**Crystals that contain nitrogen: effective hole mass, minimum direct gap and volume per atom**

This table holds calculated values for 10 crystals that contain nitrogen. It gives their effective hole mass, minimum direct gap and volume per atom. LDA in CP2K was used.

| crystal | structure | hole mass (mₑ) | minimum direct gap (eV) | volume per atom (Å³) |
|---|---|---|---|---|
| GaInN2 | I-42d | 0.2 | 0.52 | 13.095 |
| Sc3Ti2N3O4 | I-4m2 | 0.4 | 0.34 | 10.844 |
| Y2AlN3 | Immm | 0.4 | 0.95 | 12.224 |
| Ga3AlN4 | Cm | 0.5 | 2.52 | 10.960 |
| Ga2NCl | Pmn2_1 | 0.5 | 1.82 | 16.790 |
| Sc3AlInN5 | R3m | 0.6 | 1.54 | 10.638 |
| InAlN2 | Pca2_1 | 0.6 | 1.71 | 12.397 |
| Al2GaN3 | I4/mmm | 0.7 | 3.44 | 8.483 |
| ZrNCl | R-3m | 0.8 | 2.09 | 16.401 |
| KYMgN2 | P-4m2 | 2.1 | 1.65 | 20.561 |

There is no clear link between the volume per atom and the effective hole mass here.